### Data set on crystals with the rock-salt structure, with melting point and Poisson's ratio

PBEsol calculations in Quantum ESPRESSO gave the melting point and Poisson's ratio listed here for 8 crystals with the rock-salt structure. A machine-learned potential gave a first melting point, which was then corrected to PBEsol.

```
crystal  melting point (K)  Poisson's ratio
BaSe                2087.6            0.262
CaS                 2488.8            0.222
PbS                 1327.8            0.271
BaS                 2218.8            0.265
SnTe                 966.0            0.234
PbTe                1153.8            0.249
PbSe                1273.7            0.263
SrSe                2344.4            0.235
```

The data gave no sign of a clear link between melting point and Poisson's ratio. Of the crystals listed, 3 contain lead. Their mean melting point was 1251.8 K, that of the others 2021.1 K.